# Extinction coefficient at 193 nm, refractive index at 193 nm and reflectance at 589 nm for a set of crystals of three elements

Table entries give the extinction coefficient at 193 nm, refractive index at 193 nm and reflectance at 589 nm for 14 crystals of three elements. These values come from r2SCAN (shifted to the evGW0@r2SCAN gap) calculations carried out in VASP.

```
crystal                    extinction coefficient at 193 nm  refractive index at 193 nm  reflectance at 589 nm (%)
NaCdF3 (cubic perovskite)                               0.0                        1.41                          2
KCdF3 (cubic perovskite)                                0.0                        1.46                          3
RbCdF3 (cubic perovskite)                               0.0                        1.50                          3
CsCdF3 (cubic perovskite)                               0.0                        1.59                          4
VTlF8 (Amm2)                                            0.3                        2.31                          6
SnPbO3 (cubic perovskite)                               1.6                        2.10                         15
HfPbO3 (cubic perovskite)                               1.6                        2.68                         18
Si2PN3 (P2_1)                                           1.3                        3.02                         20
W3MoO12 (I4mm)                                          1.4                        1.18                         23
InAgSe2 (I-42d)                                         1.6                        2.44                         25
Ge2PN3 (P2_1)                                           1.8                        2.46                         28
Mg2AsP7 (P1)                                            2.5                        2.59                         29
MgAs2P2 (P2_1/c)                                        2.7                        2.21                         32
MgAs3P (Pc)                                             2.7                        1.88                         34
```

The reflectance at 589 nm ranges from 2 % for NaCdF3 to 34 % for MgAs3P. A higher extinction coefficient at 193 nm usually goes together with a higher reflectance at 589 nm in this table. The tendency does not hold for SnPbO3 and Si2PN3: SnPbO3 has the higher extinction coefficient at 193 nm, 1.6 against 1.3, but a lower reflectance at 589 nm, 15 % against 20 %. The tendency is broken once more by HfPbO3 in comparison with W3MoO12. Of the two, HfPbO3 shows the higher extinction coefficient at 193 nm, 1.6 as opposed to 1.4. Its reflectance at 589 nm of 18 % is lower than that of W3MoO12, which is 23 %. A mean reflectance at 589 nm of 4 % is found for the 5 crystals that contain fluorine. The rest of the table gives a mean of 25 %.